For 18 crystals that contain germanium, mean nearest-neighbour distance and formation energy were calculated with PBE, using Quantum ESPRESSO 7.5. The table gives the results. Unlike the other columns, the mean atomic mass needs no calculation. The formula fixes it.

```json
[
  {"crystal": "Ca2CdGe", "structure": "Fmmm", "mean nearest-neighbour distance (Å)": 3.180, "mean atomic mass (u)": 66.3, "formation energy (eV/atom)": -0.47},
  {"crystal": "GeSb2Te4", "structure": "R-3m", "mean nearest-neighbour distance (Å)": 3.021, "mean atomic mass (u)": 118.1, "formation energy (eV/atom)": 0.00},
  {"crystal": "InGeSbTe4", "structure": "I-4m2", "mean nearest-neighbour distance (Å)": 2.947, "mean atomic mass (u)": 117.1, "formation energy (eV/atom)": -0.06},
  {"crystal": "GeBi2Te3Se", "structure": "Imm2", "mean nearest-neighbour distance (Å)": 2.843, "mean atomic mass (u)": 136.1, "formation energy (eV/atom)": -0.12},
  {"crystal": "GeSnSe2", "structure": "Cmc2_1", "mean nearest-neighbour distance (Å)": 2.686, "mean atomic mass (u)": 87.3, "formation energy (eV/atom)": -0.32},
  {"crystal": "Ge3TeSeS", "structure": "Cm", "mean nearest-neighbour distance (Å)": 2.614, "mean atomic mass (u)": 76.1, "formation energy (eV/atom)": -0.16},
  {"crystal": "Ge7Sn", "structure": "P3m1", "mean nearest-neighbour distance (Å)": 2.522, "mean atomic mass (u)": 78.4, "formation energy (eV/atom)": 0.04},
  {"crystal": "Pd4SiGe", "structure": "P-6", "mean nearest-neighbour distance (Å)": 2.519, "mean atomic mass (u)": 87.7, "formation energy (eV/atom)": -0.62},
  {"crystal": "PdGe", "structure": "P6_3/mmc", "mean nearest-neighbour distance (Å)": 2.515, "mean atomic mass (u)": 89.5, "formation energy (eV/atom)": -0.11},
  {"crystal": "YNi2Ge2", "structure": "I4/mmm", "mean nearest-neighbour distance (Å)": 2.515, "mean atomic mass (u)": 70.3, "formation energy (eV/atom)": -0.69},
  {"crystal": "TiCoGe", "structure": "P-62m", "mean nearest-neighbour distance (Å)": 2.469, "mean atomic mass (u)": 59.8, "formation energy (eV/atom)": -0.59},
  {"crystal": "Co4SiGe3", "structure": "R3", "mean nearest-neighbour distance (Å)": 2.348, "mean atomic mass (u)": 60.2, "formation energy (eV/atom)": -0.25},
  {"crystal": "Ge3N2", "structure": "R3m", "mean nearest-neighbour distance (Å)": 2.138, "mean atomic mass (u)": 49.2, "formation energy (eV/atom)": 0.43},
  {"crystal": "Cu2GeO2", "structure": "C2/c", "mean nearest-neighbour distance (Å)": 1.901, "mean atomic mass (u)": 46.3, "formation energy (eV/atom)": -0.67},
  {"crystal": "SiGe5N8", "structure": "F-43m", "mean nearest-neighbour distance (Å)": 1.900, "mean atomic mass (u)": 35.9, "formation energy (eV/atom)": -0.05},
  {"crystal": "Hf2SiGeO8", "structure": "Immm", "mean nearest-neighbour distance (Å)": 1.884, "mean atomic mass (u)": 48.8, "formation energy (eV/atom)": -2.65},
  {"crystal": "TiGeO3", "structure": "Amm2", "mean nearest-neighbour distance (Å)": 1.857, "mean atomic mass (u)": 33.7, "formation energy (eV/atom)": -2.19},
  {"crystal": "SiGeO4", "structure": "P-42_1m", "mean nearest-neighbour distance (Å)": 1.800, "mean atomic mass (u)": 27.5, "formation energy (eV/atom)": -2.07}
]
```

Mostly, the mean atomic mass is higher in crystals whose mean nearest-neighbour distance is larger. Ca2CdGe and PdGe go against this. Ca2CdGe has the larger mean nearest-neighbour distance (3.180 Å against 2.515 Å), yet its mean atomic mass is lower: 66.3 u against 89.5 u. Ca2CdGe has the largest mean nearest-neighbour distance in the table, 3.180 Å. SiGeO4 has the smallest, 1.800 Å. Not all of these crystals need be possible to make, and such calculations do not settle it. Some exist only on paper.